**Work function, surface energy and mean nearest-neighbour distance, computed for films that contain tin**

The table below lists work function, surface energy and mean nearest-neighbour distance for 13 films that contain tin, all calculated with PBEsol in GPAW.

| crystal | crystal structure | film | work function (eV) | surface energy (J/m²) | mean nearest-neighbour distance (Å) |
|---|---|---|---|---|---|
| BaAu2Sn2(100) | P4/nmm | 7.1 Å | 3.8 | 0.77 | 2.91 |
| CdSn2As2(11-20) | R-3m | 6.1 Å | 4.2 | 0.65 | 2.69 |
| Ge3Sn4(001) | C2/m | 12.1 Å | 4.3 | 0.41 | 2.81 |
| Tl2SnPbTe4(100) | C2/m | 7.4 Å | 4.4 | 0.35 | 3.04 |
| PtSn(10-10) | NiAs type | 7.1 Å | 4.4 | 1.10 | 2.67 |
| PdSn(010) | Pnma | 5.9 Å | 4.4 | 1.21 | 2.64 |
| Si2GeSnC2(100) | Imm2 | 9.3 Å | 4.4 | 1.68 | 2.01 |
| CuAu3Sn4(10-10) | P-3m1 | 11.1 Å | 4.4 | 0.78 | 2.69 |
| Mn3Sn(0001) | P6_3/mmc | 8.5 Å | 4.5 | 1.95 | 2.52 |
| Cu2AgSn(100) | Pmn2_1 | 4.4 Å | 4.6 | 0.94 | 2.62 |
| AgAu2Sn(001) | Cmcm | 9.9 Å | 4.7 | 0.66 | 2.89 |
| Ni2CuSn(100) | Ama2 | 6.4 Å | 4.8 | 1.43 | 2.54 |
| SnGeSiC(11-20) | R3m | 5.6 Å | 4.8 | 1.23 | 2.05 |

In this set the mean nearest-neighbour distance is largest for Tl2SnPbTe4(100) (3.04 Å) and smallest for Si2GeSnC2(100) (2.01 Å). In most cases, a crystal whose surface energy is higher has a smaller mean nearest-neighbour distance. Against the trend, BaAu2Sn2(100) combines a higher surface energy than CdSn2As2(11-20) (0.77 J/m² versus 0.65 J/m²) with a larger mean nearest-neighbour distance (2.91 Å versus 2.69 Å). Similar surface energy does not imply similar mean nearest-neighbour distance: PdSn(010) (1.21 J/m², 2.64 Å) and SnGeSiC(11-20) (1.23 J/m², 2.05 Å) show this.